The density of states near the Fermi level and mean nearest-neighbour distance shown here for 11 crystals of space group Pm were obtained by calculation, with PBE+D3(BJ) as the method and GPAW 26.7.0 as the program. The mean atomic mass is not a calculated result. It follows directly from the formula.

| crystal | mean atomic mass (u) | DOS within 0.2 eV of the Fermi level (states/eV per atom) | mean nearest-neighbour distance (Å) |
|---|---|---|---|
| Ga2BiSbTe6 | 123.6 | 0.36 | 2.88 |
| In3SbTe3Se3 | 108.6 | 0.18 | 2.80 |
| HfSnTe2Se2 | 118.4 | 0.26 | 2.74 |
| HfTaSe2S2 | 96.9 | 0.34 | 2.53 |
| GaAsSe2S2 | 61.1 | 0.49 | 2.47 |
| TaWSe2S2 | 97.8 | 0.46 | 2.47 |
| TaPtSeS3 | 91.9 | 0.56 | 2.43 |
| NbMoS4 | 52.8 | 0.48 | 2.42 |
| TiMoS4 | 45.3 | 0.58 | 2.40 |
| ReWS4 | 83.0 | 0.44 | 2.39 |
| VAlSe2S2 | 50.0 | 0.41 | 2.38 |

On the whole, crystals with a larger mean nearest-neighbour distance also have a higher mean atomic mass, though the pattern is not without exceptions. One exception is NbMoS4 compared with ReWS4. Although the mean nearest-neighbour distance of NbMoS4 is larger, at 2.42 Å against 2.39 Å, its mean atomic mass of 52.8 u is lower than the 83.0 u of ReWS4. TiMoS4 and ReWS4 have nearly the same mean nearest-neighbour distance, 2.40 Å and 2.39 Å, yet their mean atomic masses differ clearly: 45.3 u against 83.0 u. The largest mean nearest-neighbour distance in the table belongs to Ga2BiSbTe6, at 2.88 Å, and the smallest to VAlSe2S2, at 2.38 Å.